### Calculated maximum zone-centre phonon frequency without LO shift and transverse speed of sound for crystals that contain iron

Computed values of the maximum zone-centre phonon frequency without LO shift and transverse speed of sound are given for 9 crystals that contain iron. We used PET-OMat-S within UPET.

| crystal | structure | max. phonon at Γ, no LO shift (cm⁻¹) | transverse speed of sound (km/s) |
|---|---|---|---|
| FeNiAu2 | P4/mmm | 205.6 | 1.57 |
| Mn2FePt | Pmmm | 252.4 | 3.23 |
| FeCoB | Ima2 | 532.0 | 3.96 |
| FeRuSb2O6 | R3 | 620.6 | 1.55 |
| Fe7Ni | C2/m | 303.6 | 3.04 |
| MgFeCuMo | P4mm | 279.7 | 2.70 |
| KHf2FeO6 | Pmmm | 710.2 | 2.98 |
| Fe2CoPt5 | I4/mmm | 219.3 | 2.42 |
| Fe2CoAg | Pmmm | 252.6 | 2.23 |

At 710.2 cm⁻¹, KHf2FeO6 shows the highest maximum zone-centre phonon frequency without LO shift of the set. FeNiAu2 shows the lowest, with 205.6 cm⁻¹. The maximum zone-centre phonon frequency without LO shift and the transverse speed of sound show no clear relation in this table. Mn2FePt and Fe2CoAg have nearly the same maximum zone-centre phonon frequency without LO shift, at 252.4 cm⁻¹ and 252.6 cm⁻¹. Their transverse speeds of sound differ clearly, at 3.23 km/s and 2.23 km/s.